A table of minimum direct gaps for crystals of space group Pm

The table lists the minimum direct gaps of 8 crystals of space group Pm, calculated with G0W0@PBE in VASP 6.6.1. Before these calculations, the structures were relaxed with a different method, PBE. The mean atomic mass is taken from the formula, so it is not an output of the calculations.

| crystal | mean atomic mass (u) | minimum direct gap (eV) |
|---|---|---|
| GaIn2BN4 | 45.78 | 1.0 |
| Al3InAs4 | 61.93 | 1.8 |
| ScAl2InN4 | 33.72 | 3.3 |
| YScAl2N4 | 30.48 | 3.6 |
| YAl3N4 | 28.23 | 4.1 |
| ScAl2GaN4 | 28.08 | 4.4 |
| Na2H2SO | 16.01 | 5.3 |
| Li2H2SO | 10.66 | 5.8 |

The minimum direct gap ranges from 1.0 eV for GaIn2BN4 to 5.8 eV for Li2H2SO. Crystals with a higher mean atomic mass mostly have a smaller minimum direct gap. Al3InAs4 and GaIn2BN4 break the pattern. The mean atomic mass is 61.93 u for Al3InAs4 and 45.78 u for GaIn2BN4, yet the minimum direct gap of Al3InAs4, 1.8 eV, is larger than the 1.0 eV of GaIn2BN4. Taking the 3 crystals that contain indium separately, their mean minimum direct gap is 2.0 eV, compared with 4.6 eV for the remaining crystals.